Band gap, volume per atom and density of crystals that contain sulfur

Using r2SCAN in the unnamed code, we computed the band gap, volume per atom and density of 19 crystals that contain sulfur. The table summarizes what came out. The mean atomic mass is listed for reference only. It is taken from the formula and was not calculated.

```
crystal        structure  band gap (eV)  mean atomic mass (u)  volume per atom (Å³)  density (g/cm³)
Ti3MoS8             Cmmm            0.0                  41.3                  19.4              3.5
Sn3PbSeS3          Pm-3m            0.0                  92.3                  25.8              6.0
Zr4Se3S            Pm-3m            0.0                  79.2                  19.9              6.6
HgSnPb2S4           P2/m            0.0                 107.7                  24.6              7.3
Lu2NiSiS6         P4/mmm            0.0                  62.9                  18.2              5.7
Cd2TeS               R3m            0.5                  96.1                  30.1              5.3
Pb4Se3S             Pmmm            0.6                 137.2                  28.8              7.9
Ge2SnTe2S             Cm            0.6                  91.9                  27.6              5.5
MgCu2SnS4            I-4            0.7                  49.8                  20.6              4.0
SnSeS               Imma            0.7                  76.6                  25.4              5.0
Zn4Cd2Te2SeS3         Cm            0.8                  76.4                  24.9              5.1
SrSnS3              Pnma            1.1                  60.5                  23.0              4.4
FeS2                Pnnm            1.3                  40.0                  13.5              4.9
Na2LiBi3S6          C2/m            1.8                  72.7                  23.2              5.2
LaSO                Cmce            1.8                  62.3                  19.6              5.3
HfSF2             P4/mmm            1.9                  62.1                  20.7              5.0
Al2Ag2SeS3            C2            2.3                  55.6                  22.0              4.2
Mg2Zn2SeS3          P3m1            2.4                  44.3                  21.9              3.4
GeSO3             P2_1/m            3.8                  30.5                  15.9              3.2
```

The table shows a positive tendency between volume per atom and mean atomic mass. A larger volume per atom mostly comes with a higher mean atomic mass. When Mg2Zn2SeS3 and Lu2NiSiS6 are compared, the tendency is reversed: Mg2Zn2SeS3 has the larger volume per atom, 21.9 Å³ against 18.2 Å³, yet its mean atomic mass is lower, 44.3 u against 62.9 u.